Listed here are 6 crystals of space group P2/m together with their Fermi velocity and density of states near the Fermi level, each obtained from an r2SCAN calculation in the unnamed code. Before these calculations, the structures were relaxed with PBEsol.

```
crystal  mean Fermi velocity (×10⁵ m/s)  DOS within 0.2 eV of the Fermi level (states/eV per atom)
TiNb2Re                             4.2                                                      0.975
ErNbMo2                             4.4                                                      0.885
ZrNb2Re                             4.6                                                      0.932
Nb2VRe                              5.1                                                      0.741
TaNb2Re                             5.8                                                      0.670
ReW3                                6.5                                                      0.644
```

Crystals with a higher Fermi velocity mostly have a lower density of states near the Fermi level. For ZrNb2Re (Fermi velocity 4.6 ×10⁵ m/s, density of states near the Fermi level 0.932 states/eV per atom) and ErNbMo2 (Fermi velocity 4.4 ×10⁵ m/s, density of states near the Fermi level 0.885 states/eV per atom), the tendency fails: the higher Fermi velocity belongs to ZrNb2Re, yet its density of states near the Fermi level is higher. The density of states near the Fermi level ranges from 0.644 states/eV per atom for ReW3 to 0.975 states/eV per atom for TiNb2Re.